Poisson's ratio, elastic constant C33, Young's modulus and minimum optical phonon frequency of crystals of space group P6_3/mmc

The Poisson's ratio, elastic constant C33, Young's modulus and minimum optical phonon frequency given below were computed for 14 crystals of space group P6_3/mmc at the PBEsol level, with VASP 6.6.1 used for all runs.

```
crystal  Poisson's ratio  C33 (GPa)  Young's modulus (GPa)  min. optical phonon at Γ (cm⁻¹)
BaMg2             0.2417      47.96                  35.95                            49.05
LiTaTe2           0.2338      78.69                  91.13                            31.64
LiTaSe2           0.2180     110.48                 128.64                            39.64
LaZnPd2           0.3490     124.65                  86.91                            46.66
CeIrAs            0.4189     149.83                  68.19                           -90.37
AlInS3            0.3308     161.77                  86.38                           -28.24
Ti2Zn             0.3249     220.83                 128.29                            41.08
HfTiSi            0.2585     246.38                 215.58                           112.43
Ti3GaN2           0.2256     334.07                 320.86                            83.40
Nb2AsC            0.2522     361.86                 331.93                           114.93
Nb2BAs            0.2349     369.36                 326.27                           127.22
GaAgO2            0.3569     438.01                 133.78                            39.60
GaAuO2            0.3494     458.87                 158.01                            50.35
GaCuO2            0.3351     497.09                 165.66                            54.26
```

Young's modulus and minimum optical phonon frequency follow each other loosely: the crystals with a higher Young's modulus are mostly those with a higher minimum optical phonon frequency. An exception is found for LiTaTe2 and BaMg2: LiTaTe2 has the higher Young's modulus of the two (91.13 GPa against 35.95 GPa), yet its minimum optical phonon frequency is lower (31.64 cm⁻¹ against 49.05 cm⁻¹). The lowest minimum optical phonon frequency is obtained for CeIrAs (-90.37 cm⁻¹) and the highest minimum optical phonon frequency for Nb2BAs (127.22 cm⁻¹).

If a negative frequency is found in the phonon table, it corresponds to an imaginary mode, and the structure is then not stable in this form.